The outward shift of the neighbours, defect formation energy and density of states near the Fermi level in the following table are calculated values. They were obtained with PBE in the unnamed plane-wave code for 16 point defects in crystals that contain cobalt.

```
crystal      crystal structure                                                             defect  mean outward shift of neighbours (Å)  defect formation energy (eV)  DOS within 0.4 eV of the Fermi level (states/eV per atom)
V3Co2NiSi3                P3m1               Si vacancy (next to 1 Co and 3 Ni), cell of 35 atoms                                   0.0                           4.0                                                      0.685
V2CoNiSi2                P-4m2                                Si-on-Ni antisite, cell of 24 atoms                                   0.0                           2.2                                                      0.765
Al4CoCu2Ir                Cmm2                                       Co vacancy, cell of 31 atoms                                   0.0                           2.1                                                      0.188
CoPt3Si4                    Pm                         Pt vacancy (site 2 of 3), cell of 31 atoms                                  -0.1                           2.1                                                      0.255
Fe2CoNi5                  Pmmm                         Ni vacancy (site 4 of 4), cell of 31 atoms                                   0.0                           1.9                                                      0.826
FeCo                      C2/m               Fe vacancy (next to 6 Co and 2 Fe), cell of 23 atoms                                   0.0                           1.9                                                      0.812
FeCoB2                  Pmn2_1                                       Co vacancy, cell of 31 atoms                                   0.0                           1.7                                                      0.649
Co2Ni2SiGe                  Pm   Ni vacancy (next to 5 Co, 3 Ge, 3 Ni and 2 Si), cell of 23 atoms                                   0.0                           1.2                                                      0.765
Y2Ga8Co                 P4/mmm                         Ga vacancy (site 3 of 3), cell of 32 atoms                                   0.0                           1.1                                                      0.375
Al2CoCu                 P4/mmm                                Cu-on-Al antisite, cell of 32 atoms                                   0.0                           0.9                                                      0.419
FeCoSi4                   R-3m                                Fe-on-Co antisite, cell of 24 atoms                                   0.0                           0.7                                                      0.634
Fe5CoNi2Pd2               P2/m                                Fe-on-Ni antisite, cell of 30 atoms                                   0.0                           0.4                                                      0.881
Fe3CoNi3Pt5               P2/m  Pt-on-Ni antisite (next to 1 Co, 4 Fe and 7 Pt), cell of 24 atoms                                   0.0                           0.2                                                      0.857
CoNiPt                    P3m1                                Ni-on-Co antisite, cell of 27 atoms                                   0.0                          -0.1                                                      1.222
Co3PtSi3Ge                  R3                                Co-on-Pt antisite, cell of 32 atoms                                  -0.1                          -0.7                                                      0.394
TiCoPd3Si10                R3m                 Pd-on-Si antisite (site 9 of 10), cell of 45 atoms                                   0.1                          -1.2                                                      0.389
```

With 4.0 eV, the defect formation energy of the Si vacancy in V3Co2NiSi3 is the highest in this table. The defect formation energy of the Pd-on-Si antisite in TiCoPd3Si10, -1.2 eV, is the lowest. The outward shift of the neighbours and the defect formation energy vary here without any evident relation to each other. The defects are neutral, and their energies are given for atoms exchanged with the pure elements.